Computed maximum gap near the Fermi level and defect formation energy of point defects in crystals that contain tin

Listed below are 9 point defects in crystals that contain tin with their maximum gap near the Fermi level and defect formation energy, all calculated with LDA in VASP 6.6.1.

| crystal | crystal structure | defect | max. gap near the Fermi level (eV) | defect formation energy (eV) |
|---|---|---|---|---|
| Ba2TiSnO6 | Fm-3m | Sn-on-Ti antisite, cell of 40 atoms | 2.864 | 4.984 |
| Tl4GeSnF12 | P-3m1 | Tl interstitial, cell of 37 atoms | 1.588 | 2.169 |
| SiGeSn2O8 | Cmm2 | O vacancy (site 3 of 4), cell of 23 atoms | 1.479 | 4.469 |
| HfSnO4 | P2_1/m | O vacancy (next to 3 Sn), cell of 23 atoms | 1.398 | 3.999 |
| Si4SnC5 | Cm | C-on-Si antisite (site 1 of 4), cell of 30 atoms | 0.950 | 3.865 |
| CdSnO3 | R-3 | O interstitial, cell of 41 atoms | 0.892 | 1.462 |
| HfSi2GeSn2N8 | Pm | N vacancy (site 5 of 8), cell of 27 atoms | 0.533 | 2.153 |
| NaSnP | P6_3mc | Sn-on-Na antisite, cell of 24 atoms | 0.433 | 1.511 |
| Si4Ge5Sn | Cm | Si-on-Ge antisite (site 4 of 5), cell of 30 atoms | 0.280 | 0.045 |

At 4.984 eV, the defect formation energy of the Sn-on-Ti antisite in Ba2TiSnO6 is the highest listed. The Si-on-Ge antisite in Si4Ge5Sn sits at the other end with 0.045 eV. Across the table, defect formation energy mostly increases along with maximum gap near the Fermi level, so a larger maximum gap near the Fermi level tends to mean a higher defect formation energy. Consider the Tl interstitial in Tl4GeSnF12 and the O vacancy in HfSnO4. Although the maximum gap near the Fermi level of the Tl interstitial in Tl4GeSnF12 is larger (1.588 eV against 1.398 eV), its defect formation energy is lower: 2.169 eV against 3.999 eV. Crystals that contain oxygen, 4 in all, reach a mean defect formation energy of 3.728 eV. The remaining ones come to 1.949 eV.